# Calculated change in volume per atom and substitution energy of point defects in crystals that contain platinum

For 11 point defects in crystals that contain platinum, we calculated change in volume per atom and substitution energy with MACE-MPA-0, using MACE. The results are given in the following table.

```
crystal,crystal structure,defect,change in volume (%),substitution energy (eV)
PtIrMo6,Pm-3,"Ag-doped, cell of 32 atoms",0.4,2.2
Ni2PtIrSi4,Pm,"Ag-doped, cell of 32 atoms",2.1,2.0
Al2NiPt,I4/mmm,"Au-doped, cell of 32 atoms",0.7,1.5
VPt3,Cu3Au type,"W-doped, cell of 32 atoms",0.5,1.1
Fe4Ni3Pt,Cmmm,"Zn-doped, cell of 32 atoms",-0.9,0.6
HgPt5P,P4/mmm,"Fe-doped, cell of 28 atoms",-0.3,0.6
Ti2Pt2SiGe,P-4m2,"As-doped, cell of 24 atoms",0.0,0.5
Pt2Bi3Sb,R-3,"Pb-doped, cell of 24 atoms",0.8,0.4
Cu3Pt,Cu3Au type,"Pd-doped, cell of 32 atoms",0.9,0.1
Pt2MoSi3,Pmc2_1,"Al-doped, cell of 24 atoms",0.5,-0.2
NiPtSi2,Pmc2_1,"Co-doped, cell of 32 atoms",-0.3,-0.2
```

The change in volume per atom ranges from −0.9 % for Zn-doped Fe4Ni3Pt to 2.1 % for Ag-doped Ni2PtIrSi4. For these crystals, knowing the substitution energy says little about the change in volume per atom. Each defect is taken as neutral, and its energy is computed for atoms exchanged with the pure elements.